**Table of crystals that contain selenium with minimum direct gaps**

We calculate minimum direct gaps for 14 crystals that contain selenium with PBEsol, running FLEUR, and list the results below. The structures come from an earlier relaxation with HSE06, a different method from the one used here. The mean atomic mass is not a calculated result. It follows directly from the formula.

```
crystal              minimum direct gap (eV)  mean atomic mass (u)
BeSe (zinc blende)                     4.226                    44
MgSe (P4_2/mnm)                        2.503                    52
YBiSeO2 (Cmcm)                         1.906                    82
Zn2SeS (P-4m2)                         1.417                    60
CuBSe2 (I-42d)                         1.351                    58
HgSe (P3_221)                          1.304                   140
AlAgSe2 (R-3m)                         1.260                    73
Mg5HgSe2S4 (P3m1)                      1.195                    51
BaAgSeF (P4/nmm)                       1.143                    86
InAgGeSe4 (I-4)                        0.912                    87
Ba2HfSe2S2 (I4/mmm)                    0.611                    96
MgCd2HgSe4 (I-42m)                     0.558                    96
CdSe (zinc blende)                     0.418                    96
Ge4Te3Se (Cm)                          0.403                    94
```

The minimum direct gap is largest for BeSe (4.226 eV) and smallest for Ge4Te3Se (0.403 eV). We see a general tendency for a larger minimum direct gap to go with a lower mean atomic mass. Compare YBiSeO2 with Mg5HgSe2S4: the minimum direct gap of YBiSeO2 is larger (1.906 eV against 1.195 eV), and still its mean atomic mass is higher, at 82 u against 51 u.